### Calculated distance to the site's neighbours, change in volume per atom and substitution energy: point defects in crystals that contain selenium

Here we have 10 point defects in crystals that contain selenium, and for each one the table lists the distance to the site's neighbours, change in volume per atom and substitution energy, all calculated with rev-vdW-DF2 in VASP.

```
crystal     crystal structure                      defect  mean distance to neighbours (Å)  change in volume (%)  substitution energy (eV)
PbSe                     Cmcm  Te-doped, cell of 24 atoms                           3.1846                   1.5                      0.45
Ta2Se                  P4/nmm  Zr-doped, cell of 24 atoms                           3.0559                   0.7                      0.08
Hf4TeSe7                 P3m1   I-doped, cell of 36 atoms                           2.9807                   1.0                      0.27
Pt3Se5S                  P3m1  In-doped, cell of 36 atoms                           2.6753                   1.3                     -0.27
W2TeSe3                  P3m1  Nb-doped, cell of 24 atoms                           2.5883                   0.4                     -1.11
W4Te7Se                  P3m1  Fe-doped, cell of 36 atoms                           2.5690                  -0.2                      1.40
PtSn2Se5S                P3m1  As-doped, cell of 36 atoms                           2.5422                  -0.4                      0.38
TaWSe4                  P-3m1  Cl-doped, cell of 36 atoms                           2.5341                  -0.5                     -0.97
CrWSe2S2                 P3m1  As-doped, cell of 24 atoms                           2.4446                  -0.1                      1.47
TiPtTe2Se2                 Pm   S-doped, cell of 24 atoms                           2.4298                  -0.6                     -0.39
```

Of all the crystals here, Te-doped PbSe gives the largest distance to the site's neighbours, 3.1846 Å, and S-doped TiPtTe2Se2 the smallest distance to the site's neighbours, 2.4298 Å. On the whole, change in volume per atom and distance to the site's neighbours go up together, in the sense that crystals whose change in volume per atom is larger mostly have a larger distance to the site's neighbours. One exception is In-doped Pt3Se5S against Zr-doped Ta2Se: In-doped Pt3Se5S has the larger change in volume per atom (1.3 % against 0.7 %), yet its distance to the site's neighbours is smaller, 2.6753 Å against 3.0559 Å. Energies of the defects are for atoms exchanged with the pure elements, and the defects are neutral.